Films that contain tellurium: calculated surface energy and band gap

For 10 films that contain tellurium, the surface energy and band gap were calculated in GPAW at the LDA level and are listed below.

| crystal | crystal structure | film | surface energy (J/m²) | band gap (eV) |
|---|---|---|---|---|
| PtTe2(11-20) | CdI2 type | 4.1 Å | 0.82 | 0.000 |
| Rb2PdTe2(100) | Immm | 5.9 Å | 0.63 | 0.000 |
| SnPbTe2(11-20) | R-3m | 6.7 Å | 0.57 | 0.000 |
| ZnTe(110) | zinc blende | 8.5 Å | 0.43 | 1.855 |
| BiSb3Te4S2(010) | Cm | 8.3 Å | 0.40 | 0.828 |
| GeSnTe2(010) | Cm | 8.5 Å | 0.39 | 0.438 |
| Pb2TeSe(11-20) | R-3m | 4.4 Å | 0.34 | 1.150 |
| CdHgTeSe(11-20) | P3m1 | 4.4 Å | 0.25 | 1.728 |
| ScIn3Te4(100) | I-42m | 8.3 Å | 0.25 | 0.598 |
| ZnHgTeSe(11-20) | R3m | 4.2 Å | 0.22 | 1.751 |

Surface energy and band gap tend to move in opposite directions here, with some exceptions. Compare ZnTe(110) with ScIn3Te4(100). The surface energy of ZnTe(110) is higher (0.43 J/m² against 0.25 J/m²), yet its band gap (1.855 eV) is larger than that of ScIn3Te4(100) (0.598 eV). Splitting the table, the 3 crystals that contain selenium average 0.27 J/m² in surface energy, while the remaining ones average 0.50 J/m². Surface energy ranges from 0.22 J/m² for ZnHgTeSe(11-20) up to 0.82 J/m² for PtTe2(11-20).